The table below lists the calculated volume per atom and net spin moment per atom of 11 crystals of space group P4/mmm that contain platinum. All values were obtained with PBE in the unnamed plane-wave code.

```
crystal        volume per atom (Å³)  net moment per atom (μB)
Fe7Co4Pt3                     12.61                     2.015
FePt                          14.02                     1.646
MnFeCo2Ni2Pt2                 12.58                     1.378
MnCoNiPt                      12.60                     1.315
MnCo2Ni2CuPt2                 12.66                     1.044
FeNi6Pt                       11.67                     0.857
CoNi6Pt                       11.57                     0.762
Mn5Pt2Re                      13.11                     0.380
CoNi2Cu4Pt                    12.10                     0.320
Al2CoPt                       13.24                     0.194
CoCu6Pt                       12.37                     0.183
```

The data give no clear sign that the net spin moment per atom depends on the volume per atom in this set. Of all the entries, FePt reaches the largest volume per atom, 14.02 Å³, whereas CoNi6Pt shows the smallest, 11.57 Å³. The volume per atom of Fe7Co4Pt3 (12.61 Å³) is close to that of MnCo2Ni2CuPt2 (12.66 Å³), whereas their net spin moment per atom is clearly different (2.015 μB and 1.044 μB). Calculations of this kind do not show whether all of these crystals can be made, and some of them exist only on paper.